Screening of films that contain indium by density of states near the Fermi level and work function

For this screening we calculated the density of states near the Fermi level and work function of 8 films that contain indium using r2SCAN+SOC as implemented in the unnamed code, and the results are collected in the table. All calculations start from structures relaxed earlier with r2SCAN.

| crystal | crystal structure | film | DOS within 0.2 eV of the Fermi level (states/eV per atom) | work function (eV) |
|---|---|---|---|---|
| InBiS2(100) | P2_1/m | 12.5 Å | 0.182 | 4.7 |
| In2Ag(100) | I4/mcm | 13.6 Å | 0.423 | 4.1 |
| InAu3Sb2(110) | I4/mmm | 11.2 Å | 0.438 | 4.7 |
| Ti3In3Ir2(10-10) | P-62m | 19.0 Å | 0.490 | 4.2 |
| ScInPdPt(110) | F-43m | 6.9 Å | 0.519 | 4.2 |
| Zr3AlIn2(110) | P4/mmm | 8.7 Å | 0.938 | 3.9 |
| InPt3(311) | Cu3Au type | 4.8 Å | 0.963 | 4.8 |
| ScInCu(11-20) | P6_3/mmc | 4.5 Å | 0.981 | 4.2 |

Sorting by density of states near the Fermi level leaves the work function without a clear pattern.